I computed mean nearest-neighbour distance and effective electron mass for 11 crystals of space group Amm2 with PBE, using SIESTA. The results are in the table.

| crystal | mean nearest-neighbour distance (Å) | electron mass (mₑ) |
|---|---|---|
| Ga4AsP3 | 2.41 | 0.086 |
| Al4SbAs3 | 2.52 | 0.108 |
| Cs2Y2Cd2TeSe5 | 2.90 | 0.243 |
| Al4AsP3 | 2.40 | 0.314 |
| PbZrO3 | 2.14 | 0.358 |
| W3TeO12 | 1.88 | 0.520 |
| LaTaPb2O6 | 2.10 | 0.549 |
| BaSrHf2O6 | 2.21 | 0.587 |
| CaZr2PbO6 | 2.14 | 0.786 |
| BaTiO3 | 2.07 | 0.841 |
| TiSnO3 | 1.95 | 1.112 |

TiSnO3 has the largest effective electron mass in the table, 1.112 mₑ. Ga4AsP3 has the smallest, 0.086 mₑ. A larger effective electron mass tends to go with a smaller mean nearest-neighbour distance, though not in every case.

CaZr2PbO6 and W3TeO12 go against this. CaZr2PbO6 has the larger effective electron mass (0.786 mₑ against 0.520 mₑ), yet its mean nearest-neighbour distance is larger: 2.14 Å against 1.88 Å. Averaged over the 7 crystals that contain oxygen, the effective electron mass is 0.679 mₑ. For the others it is 0.188 mₑ.